# Crystals that contain phosphorus, calculated volume per atom, bulk modulus, Debye temperature and Poisson's ratio

For 11 crystals that contain phosphorus, the table gives the volume per atom, bulk modulus, Debye temperature and Poisson's ratio, as calculated with MACE-MPA-0 in MACE.

\begin{tabular}{lrrrr}
\hline
crystal & volume per atom (Å³) & bulk modulus (GPa) & elastic Debye temperature (K) & Poisson's ratio \\
\hline
AlP3O9 (Cc) & 12.196 & 69.5 & 661 & 0.17 \\
MnMoAsP (P3m1) & 14.207 & 158.6 & 499 & 0.24 \\
Ga6P5N (P31m) & 19.079 & 74.7 & 385 & 0.27 \\
ZrTaPC (P4/mmm) & 14.486 & 177.4 & 446 & 0.27 \\
Ga2AsP (P-4m2) & 22.203 & 76.1 & 355 & 0.27 \\
Ga2InAs2P (I-4m2) & 24.589 & 63.7 & 285 & 0.29 \\
Al3BAs2P2 (Pmm2) & 19.673 & 91.8 & 435 & 0.31 \\
GaIn4AsP4 (Imm2) & 26.047 & 65.7 & 278 & 0.31 \\
SrCo2AsP (Pmmn) & 17.509 & 86.9 & 319 & 0.32 \\
In2BAsP2 (Imm2) & 22.013 & 66.7 & 282 & 0.32 \\
Al3Sb3As4P2 (Cm) & 24.537 & 53.7 & 247 & 0.33 \\
\hline
\end{tabular}

In most cases, the crystal with the higher Poisson's ratio has the lower Debye temperature. This does not hold for Al3BAs2P2 and Ga2AsP. The Poisson's ratio of Al3BAs2P2, 0.31, exceeds the 0.27 of Ga2AsP, but the Debye temperature of Al3BAs2P2 is higher: 435 K against 355 K. Mean Poisson's ratio: 0.30 for the 8 crystals that contain arsenic, 0.24 for the rest.

These calculations do not show whether all of these crystals can be made. Some of them exist only on paper.